For 9 films that contain oxygen, the table gives work function and density of states near the Fermi level. The values come from PBE calculations run in CP2K 2026.2. Geometries come from a prior relaxation with PBEsol.

```json
[
  {"crystal": "ZrTi2N2O(110)", "crystal structure": "I4mm", "film": "6.6 Å", "work function (eV)": 2.35, "DOS within 0.2 eV of the Fermi level (states/eV per atom)": 0.429},
  {"crystal": "Ti2SnO3(11-20)", "crystal structure": "–", "film": "8 Å, Sn at the surface", "work function (eV)": 3.70, "DOS within 0.2 eV of the Fermi level (states/eV per atom)": 0.484},
  {"crystal": "WO2(001)", "crystal structure": "rutile", "film": "8.0 Å", "work function (eV)": 3.50, "DOS within 0.2 eV of the Fermi level (states/eV per atom)": 0.488},
  {"crystal": "CoPtO2(11-20)", "crystal structure": "R-3m", "film": "7.0 Å", "work function (eV)": 4.45, "DOS within 0.2 eV of the Fermi level (states/eV per atom)": 0.544},
  {"crystal": "VRuO4(100)", "crystal structure": "Cmmm", "film": "13.0 Å", "work function (eV)": 5.40, "DOS within 0.2 eV of the Fermi level (states/eV per atom)": 0.564},
  {"crystal": "TiNbO4(010)", "crystal structure": "Cmmm", "film": "10.1 Å", "work function (eV)": 4.35, "DOS within 0.2 eV of the Fermi level (states/eV per atom)": 0.565},
  {"crystal": "NbRuO4(100)", "crystal structure": "Cmmm", "film": "9.7 Å", "work function (eV)": 4.88, "DOS within 0.2 eV of the Fermi level (states/eV per atom)": 0.788},
  {"crystal": "RhO2(100)", "crystal structure": "rutile", "film": "8.9 Å", "work function (eV)": 6.40, "DOS within 0.2 eV of the Fermi level (states/eV per atom)": 0.861},
  {"crystal": "SrRuO3(100)", "crystal structure": "Pnma", "film": "8.2 Å", "work function (eV)": 4.57, "DOS within 0.2 eV of the Fermi level (states/eV per atom)": 0.878}
]
```

Of all entries, SrRuO3(100) has the highest density of states near the Fermi level (0.878 states/eV per atom) and ZrTi2N2O(110) the lowest (0.429 states/eV per atom). Crystals with a higher density of states near the Fermi level mostly have a larger work function as well. Compare SrRuO3(100) with VRuO4(100). SrRuO3(100) has the higher density of states near the Fermi level, 0.878 states/eV per atom against 0.564 states/eV per atom, and still its work function of 4.57 eV is smaller than the 5.40 eV of VRuO4(100).